## Calculated formation energy and volume per atom of crystals that contain oxygen

Table 1 lists the formation energy and volume per atom of 11 crystals that contain oxygen. I calculated all values with r2SCAN+D3(BJ) in VASP 6.6.1.

| crystal | structure | formation energy (eV/atom) | volume per atom (Å³) |
|---|---|---|---|
| AgCNO | P2_1/m | −0.31 | 14.089 |
| Li2C2SN2O | Pm | −0.81 | 14.488 |
| H2O | I4_1/amd | −1.07 | 5.910 |
| ZnCdSn2O4 | P4mm | −1.28 | 14.883 |
| LiHO | P4/nmm | −1.71 | 8.185 |
| MgZn2CdO4 | Amm2 | −1.81 | 13.345 |
| Al2CdSnO6 | P-3m1 | −2.30 | 11.523 |
| MgGeO3 | R-3 | −2.45 | 9.598 |
| ScHO2 | P2_1/m | −2.85 | 8.942 |
| SiO2 | P6_222 | −3.06 | 13.574 |
| MgHfO3 | P4mm | −3.19 | 13.406 |

Of the crystals in the table, ZnCdSn2O4 has the largest volume per atom, 14.883 Å³, and H2O has the smallest, 5.910 Å³. The volume per atom and the formation energy show no consistent relation across these crystals.